# Formation energy and maximum atomic spin moment of crystals of three elements

We calculate the formation energy and maximum atomic spin moment of 14 crystals of three elements with PBEsol, using VASP, and collect the results in the table below. The mean atomic mass follows from the formula alone and is not a result of the calculations.

```json
[
  {"crystal": "CoNi3Cu8", "structure": "Pm-3m", "mean atomic mass (u)": 61.9, "formation energy (eV/atom)": 0.55, "max. spin moment of an atom (μB)": 1.4},
  {"crystal": "Co2NiCu2", "structure": "R3m", "mean atomic mass (u)": 60.7, "formation energy (eV/atom)": 0.03, "max. spin moment of an atom (μB)": 1.6},
  {"crystal": "LaTbFe4", "structure": "F-43m", "mean atomic mass (u)": 86.9, "formation energy (eV/atom)": 0.00, "max. spin moment of an atom (μB)": 5.6},
  {"crystal": "Co6NiPt", "structure": "P4/mmm", "mean atomic mass (u)": 75.9, "formation energy (eV/atom)": -0.01, "max. spin moment of an atom (μB)": 1.7},
  {"crystal": "EuIn2Si2", "structure": "P4mm", "mean atomic mass (u)": 87.6, "formation energy (eV/atom)": -0.01, "max. spin moment of an atom (μB)": 6.6},
  {"crystal": "Al5Co3Cu4", "structure": "Cmm2", "mean atomic mass (u)": 47.2, "formation energy (eV/atom)": -0.02, "max. spin moment of an atom (μB)": 1.2},
  {"crystal": "Y2Fe17C3", "structure": "R-3m", "mean atomic mass (u)": 52.9, "formation energy (eV/atom)": -0.10, "max. spin moment of an atom (μB)": 2.4},
  {"crystal": "FePt2Mo", "structure": "P4/mmm", "mean atomic mass (u)": 135.5, "formation energy (eV/atom)": -0.28, "max. spin moment of an atom (μB)": 2.9},
  {"crystal": "CrCoAs2", "structure": "Pmc2_1", "mean atomic mass (u)": 65.2, "formation energy (eV/atom)": -0.28, "max. spin moment of an atom (μB)": 1.5},
  {"crystal": "HfMnSi", "structure": "Cmcm", "mean atomic mass (u)": 87.2, "formation energy (eV/atom)": -0.73, "max. spin moment of an atom (μB)": 1.4},
  {"crystal": "RbVBr3", "structure": "P6_3/mmc", "mean atomic mass (u)": 75.2, "formation energy (eV/atom)": -1.32, "max. spin moment of an atom (μB)": 2.6},
  {"crystal": "CrWO4", "structure": "P-42_1m", "mean atomic mass (u)": 50.0, "formation energy (eV/atom)": -2.10, "max. spin moment of an atom (μB)": 1.6},
  {"crystal": "NaTiO2", "structure": "R-3m", "mean atomic mass (u)": 25.7, "formation energy (eV/atom)": -2.56, "max. spin moment of an atom (μB)": 0.5},
  {"crystal": "Ti3VO6", "structure": "Pm", "mean atomic mass (u)": 29.1, "formation energy (eV/atom)": -2.80, "max. spin moment of an atom (μB)": 0.2}
]
```

The mean atomic mass mostly increases along with the maximum atomic spin moment: a larger maximum atomic spin moment usually comes with a higher mean atomic mass. The tendency does not hold for Y2Fe17C3 and HfMnSi. With a maximum atomic spin moment of 2.4 μB, Y2Fe17C3 exceeds HfMnSi (1.4 μB) in this respect, but its mean atomic mass of 52.9 u is lower than that of HfMnSi, which is 87.2 u.